Calculated minimum direct gap, ionisation energy and electron affinity for single layers

Below are 13 single layers, each with its minimum direct gap, ionisation energy and electron affinity as calculated with r2SCAN+rVV10 in VASP 6.6.1. Before these calculations, the structures had been relaxed with PBEsol.

```
crystal      minimum direct gap (eV)  ionisation energy (eV)  electron affinity (eV)
GaSe                           2.705                   6.141                   3.527
CdBr2                          4.029                   7.562                   3.534
CdCl2                          4.753                   8.313                   3.560
InSe                           2.490                   5.667                   3.583
InS                            2.772                   5.986                   3.625
TaNbSe2S2I4                    1.678                   5.305                   3.698
GaS                            3.290                   6.578                   3.709
GaTe                           2.448                   5.563                   3.717
ZnTe                           1.272                   5.325                   4.053
HfSe2                          1.778                   5.792                   4.963
ZrHf2S6                        1.570                   6.664                   5.198
ZrHfS4                         1.429                   6.668                   5.239
ZrHf2Ti2S10                    1.218                   6.399                   5.531
```

The minimum direct gap ranges from 1.218 eV for ZrHf2Ti2S10 up to 4.753 eV for CdCl2. Crystals with a larger minimum direct gap mostly have a smaller electron affinity. InSe and GaS are one counterexample. The minimum direct gap of GaS (3.290 eV) is larger than that of InSe (2.490 eV), but the electron affinity of GaS (3.709 eV) is larger than that of InSe (3.583 eV). Mean minimum direct gap: 1.499 eV for the 4 crystals that contain hafnium, 2.826 eV for all others.